Calculated Debye temperature, longitudinal speed of sound and formation energy of crystals that contain phosphorus

Using MACE at the MACE-MPA-0 level, I obtained the Debye temperature, longitudinal speed of sound and formation energy for 15 crystals that contain phosphorus, as tabulated below. Unlike the other columns, the mean atomic mass requires no calculation and is derived from the formula alone.

| crystal | structure | elastic Debye temperature (K) | longitudinal speed of sound (km/s) | formation energy (eV/atom) | mean atomic mass (u) |
|---|---|---|---|---|---|
| GaIn3SbAs2P | Pm | 227.65 | 4.0 | −0.2168 | 90 |
| K2Ca2AsP | P4mm | 220.73 | 4.0 | −0.8260 | 44 |
| Li4Zn4As3P | P-43m | 366.35 | 5.0 | −0.5272 | 45 |
| TaNbP2 | C2/m | 358.76 | 5.2 | −0.6206 | 84 |
| ZrHfCuP | P2_1/m | 390.16 | 5.4 | −0.8173 | 91 |
| Al4Ga2As5P | Cm | 347.24 | 5.7 | −0.4556 | 54 |
| GaB2As2P | P3m1 | 428.99 | 5.9 | −0.0196 | 45 |
| TaNbP2 | Pmm2 | 467.37 | 6.1 | −0.9241 | 84 |
| Al4As2PN | Cm | 383.41 | 6.3 | −0.5581 | 38 |
| VMnP2 | Pmn2_1 | 556.04 | 6.3 | −0.6556 | 42 |
| Li2MgP | Pnma | 495.36 | 6.5 | −0.5308 | 17 |
| MgZr2P3Cl | P4/mmm | 458.85 | 6.5 | −1.0332 | 48 |
| B4SbAsP2 | Pmm2 | 530.04 | 7.4 | −0.0283 | 38 |
| NbP2 | I4/mmm | 560.26 | 7.7 | −0.5811 | 52 |
| YAl3PN3 | Cm | 568.87 | 7.8 | −1.2170 | 30 |

As a rule, though not without exceptions, the crystals with a higher longitudinal speed of sound are also those whose Debye temperature is higher. Compare Al4Ga2As5P and Li4Zn4As3P. The longitudinal speed of sound of Al4Ga2As5P is higher (5.7 km/s against 5.0 km/s), but its Debye temperature is lower (347.24 K against 366.35 K), contrary to the tendency.